Work function and net spin moment per atom in films with (11-20) faces

Listed are 10 films with (11-20) faces with their work function and net spin moment per atom, as calculated with PBE in VASP.

| crystal | crystal structure | film | work function (eV) | net moment per atom (μB) |
|---|---|---|---|---|
| CoRh(11-20) | WC type | 6.6 Å | 4.416 | 1.388 |
| Hf5Mn2Al3(11-20) | – | 8 Å, Mn at the surface | 3.348 | 0.508 |
| FeAuSe2(11-20) | R3m | 4.1 Å | 5.332 | 0.980 |
| CdNiSe2(11-20) | R3m | 8.2 Å | 5.053 | 0.068 |
| VMnN2(11-20) | R-3m | 5.8 Å | 4.250 | 0.627 |
| Mn2BiSb(11-20) | P-6m2 | 6.3 Å | 4.225 | 1.796 |
| FeCoNi(11-20) | P3m1 | 6.0 Å | 4.816 | 1.719 |
| Ni2H(11-20) | R-3m | 5.1 Å | 4.575 | 0.262 |
| TiIn(11-20) | WC type | 4.6 Å | 3.899 | 0.411 |
| NiPt(11-20) | WC type | 5.4 Å | 5.044 | 0.570 |

Work function and net spin moment per atom are not clearly related in these crystals. For the 3 crystals that contain manganese, the mean work function is 3.941 eV, against 4.734 eV for the others. Hf5Mn2Al3(11-20) has the smallest work function (3.348 eV), and FeAuSe2(11-20) the largest (5.332 eV).